A survey of distance to the site's neighbours and change in volume per atom in point defects in crystals that contain selenium

All entries in the table below, the distance to the site's neighbours and change in volume per atom of 8 point defects in crystals that contain selenium, are results of calculations with MACE-MPA-0 performed in MACE 0.3.16.

| crystal | crystal structure | defect | mean distance to neighbours (Å) | change in volume (%) |
|---|---|---|---|---|
| PbSe | rock salt | 12.5% Bi | 3.0398 | -0.488 |
| Hg2TeSe | P3m1 | Mn-doped, cell of 36 atoms | 2.6878 | -0.779 |
| ZnAlAsSe | R3m | Sb-doped, cell of 28 atoms | 2.5669 | 1.684 |
| Cu2ZnSnSe4 | I-4 | Pb-doped, cell of 32 atoms | 2.8954 | 4.542 |
| Ag2HgSnSe2S2 | C2 | As-doped, cell of 32 atoms | 2.5776 | 0.567 |
| PdPtTe2Se2 | Pm | I-doped, cell of 24 atoms | 2.7577 | 0.597 |
| ZnSe | wurtzite | 5.56% Al, +2% biaxial strain in the (0001) plane | 2.4565 | -0.373 |
| GaIn2Te2Se | P3m1 | Ge-doped, cell of 24 atoms | 2.9750 | 0.476 |

The change in volume per atom spans a range from -0.779 % for Mn-doped Hg2TeSe to 4.542 % for Pb-doped Cu2ZnSnSe4. In this table, the change in volume per atom and the distance to the site's neighbours show no clear relation to each other.